## Films that contain arsenic: electron affinity, minimum direct gap and ionisation energy

Here are the calculated electron affinity, minimum direct gap and ionisation energy of 11 films that contain arsenic. Method: PBEsol+D3, run in GPAW 26.7.0. Before the calculations, the structures were relaxed with PBEsol.

| crystal | crystal structure | film | electron affinity (eV) | minimum direct gap (eV) | ionisation energy (eV) |
|---|---|---|---|---|---|
| AlGaAsN(11-20) | P3m1 | 3.6 Å | 3.261 | 2.259 | 5.519 |
| MgGeAs2(010) | Pna2_1 | 4.2 Å | 4.120 | 1.296 | 5.415 |
| Ga3AsP2(100) | Imm2 | 3.9 Å | 3.636 | 1.944 | 5.399 |
| AlAs(10-10) | – | 14 Å, As at the surface | 3.961 | 1.560 | 5.365 |
| AlGa2In3As3P3(010) | Cm | 6.1 Å | 4.779 | 0.475 | 5.209 |
| AlGaInAs3(100) | Imm2 | 4.1 Å | 3.756 | 1.440 | 5.196 |
| AlGaAsP(010) | Pmc2_1 | 6.8 Å | 4.036 | 1.291 | 5.184 |
| BAs(110) | zinc blende | 8.5 Å | 4.643 | 1.282 | 5.090 |
| Al4As3N(10-10) | – | 14 Å, N at the surface | 3.917 | 0.909 | 4.826 |
| In2SbAs(11-20) | R3m | 6.7 Å | 4.432 | 0.562 | 4.675 |
| Al4SbAs3(10-10) | – | 14 Å, Sb at the surface | 3.849 | 0.774 | 4.500 |

AlGaAsN(11-20) has the largest minimum direct gap, at 2.259 eV. AlGa2In3As3P3(010) has the smallest minimum direct gap, at 0.475 eV. Crystals with a higher ionisation energy mostly have a larger minimum direct gap as well. The trend fails for AlGa2In3As3P3(010) and BAs(110). AlGa2In3As3P3(010) has the higher ionisation energy of the two, 5.209 eV against 5.090 eV. Still, its minimum direct gap is smaller, at 0.475 eV against 1.282 eV.